We take 6 crystals that contain antimony and compare their Poisson's ratio, c-axis lattice thermal conductivity at 300 K, elastic constant C13 and elastic constant C44, calculated with PBEsol using VASP.

| crystal | structure | Poisson's ratio | c-axis lattice thermal conductivity at 300 K (W/(m K)) | C13 (GPa) | C44 (GPa) |
|---|---|---|---|---|---|
| KSnSb | P6_3mc | 0.257 | 1.2 | 14.43 | 13.5 |
| KMgSb | P4/nmm | 0.241 | 1.4 | 14.14 | 11.5 |
| Ga2InSb2As | I-4m2 | 0.278 | 6.9 | 39.19 | 34.2 |
| Al3Ga2InSb6 | P3m1 | 0.276 | 9.0 | 25.02 | 21.7 |
| Ga3SbAsP | P3m1 | 0.260 | 15.7 | 32.16 | 34.8 |
| Al4SbAs3 | I-42m | 0.271 | 34.0 | 50.40 | 46.8 |

As the c-axis lattice thermal conductivity at 300 K goes up, the elastic constant C44 mostly goes up with it. Compare KMgSb and KSnSb. The c-axis lattice thermal conductivity at 300 K of KMgSb is higher (1.4 W/(m K) against 1.2 W/(m K)), but its elastic constant C44 is lower (11.5 GPa against 13.5 GPa). Looking at c-axis lattice thermal conductivity at 300 K, the range runs from 1.2 W/(m K) for KSnSb up to 34.0 W/(m K) for Al4SbAs3.